Crystals that contain lead: calculated volume per atom, density, band gap and formation energy

Table 1 gives calculated values of volume per atom, density, band gap and formation energy for 13 crystals that contain lead. The calculations used PBEsol and were run in the unnamed plane-wave code.

```json
[
  {"crystal": "In4SnPb3 (I-42m)", "volume per atom (Å³)": 28.26, "density (g/cm³)": 8.8, "band gap (eV)": 0.0, "formation energy (eV/atom)": 0.0775},
  {"crystal": "ZrSn2Pb3O9 (P4mm)", "volume per atom (Å³)": 13.95, "density (g/cm³)": 8.7, "band gap (eV)": 1.9, "formation energy (eV/atom)": -1.8064},
  {"crystal": "PbSe (rock salt)", "volume per atom (Å³)": 28.40, "density (g/cm³)": 8.4, "band gap (eV)": 0.2, "formation energy (eV/atom)": -0.5409},
  {"crystal": "SnPb2SeS2 (I4mm)", "volume per atom (Å³)": 25.97, "density (g/cm³)": 7.2, "band gap (eV)": 0.0, "formation energy (eV/atom)": -0.5083},
  {"crystal": "Ga9Pb (C2)", "volume per atom (Å³)": 19.41, "density (g/cm³)": 7.1, "band gap (eV)": 0.0, "formation energy (eV/atom)": 0.0346},
  {"crystal": "MgPb2Te2Se (I4/mmm)", "volume per atom (Å³)": 30.02, "density (g/cm³)": 7.1, "band gap (eV)": 0.5, "formation energy (eV/atom)": -0.5354},
  {"crystal": "Zr2Pb3Se7 (I4/mmm)", "volume per atom (Å³)": 27.56, "density (g/cm³)": 6.8, "band gap (eV)": 0.0, "formation energy (eV/atom)": -0.6746},
  {"crystal": "Pb4Se3S (P-6m2)", "volume per atom (Å³)": 34.05, "density (g/cm³)": 6.7, "band gap (eV)": 1.0, "formation energy (eV/atom)": -0.4150},
  {"crystal": "HgPb5S6 (P-6m2)", "volume per atom (Å³)": 30.24, "density (g/cm³)": 6.5, "band gap (eV)": 0.2, "formation energy (eV/atom)": -0.3769},
  {"crystal": "Si2Ge3Pb (I-4m2)", "volume per atom (Å³)": 24.24, "density (g/cm³)": 5.5, "band gap (eV)": 0.0, "formation energy (eV/atom)": 0.1708},
  {"crystal": "Zr2CdPbS6 (Pmm2)", "volume per atom (Å³)": 25.60, "density (g/cm³)": 4.5, "band gap (eV)": 0.6, "formation energy (eV/atom)": -0.9421},
  {"crystal": "RbKPb2I6 (P4/mmm)", "volume per atom (Å³)": 48.80, "density (g/cm³)": 4.4, "band gap (eV)": 1.2, "formation energy (eV/atom)": -1.0671},
  {"crystal": "Ti2SiPbO8 (P3m1)", "volume per atom (Å³)": 24.20, "density (g/cm³)": 2.6, "band gap (eV)": 1.6, "formation energy (eV/atom)": -2.2795}
]
```

The data show a tendency for the band gap and the formation energy to move in opposite directions. A crystal with a larger band gap mostly has a lower formation energy. A counterexample is found in Pb4Se3S and Zr2Pb3Se7. With 1.0 eV against 0.0 eV, Pb4Se3S has the larger band gap. With -0.4150 eV/atom against -0.6746 eV/atom, its formation energy is still higher than that of Zr2Pb3Se7. Another exception involves HgPb5S6 and SnPb2SeS2. Here HgPb5S6 has a larger band gap, 0.2 eV versus 0.0 eV. Its formation energy of -0.3769 eV/atom is still higher than the -0.5083 eV/atom of SnPb2SeS2.